Here are the calculated longitudinal speeds of sound of 9 crystals of space group Amm2. Method: PET-OMat-S, run in UPET. The mean atomic mass is not a calculated result. It follows from the formula.

| crystal | longitudinal speed of sound (km/s) | mean atomic mass (u) |
|---|---|---|
| Al5CoNiPt2Ru | 5.345 | 74.4 |
| Hf3Nb3B4 | 5.747 | 85.7 |
| Co3Ni3W2 | 5.656 | 90.1 |
| Fe2CoNiPd2 | 5.146 | 73.7 |
| RhRu11 | 6.557 | 101.2 |
| TiTaNb2Co4 | 5.180 | 81.3 |
| Fe3CoNi4B4 | 6.922 | 42.0 |
| Ta2WMoC4 | 6.587 | 86.2 |
| La2Zn6Ge2Sn | 4.067 | 84.9 |

In longitudinal speed of sound, La2Zn6Ge2Sn sits at the bottom with 4.067 km/s. Fe3CoNi4B4 sits at the top with 6.922 km/s. Sorted by longitudinal speed of sound, the crystals show no clear pattern in mean atomic mass.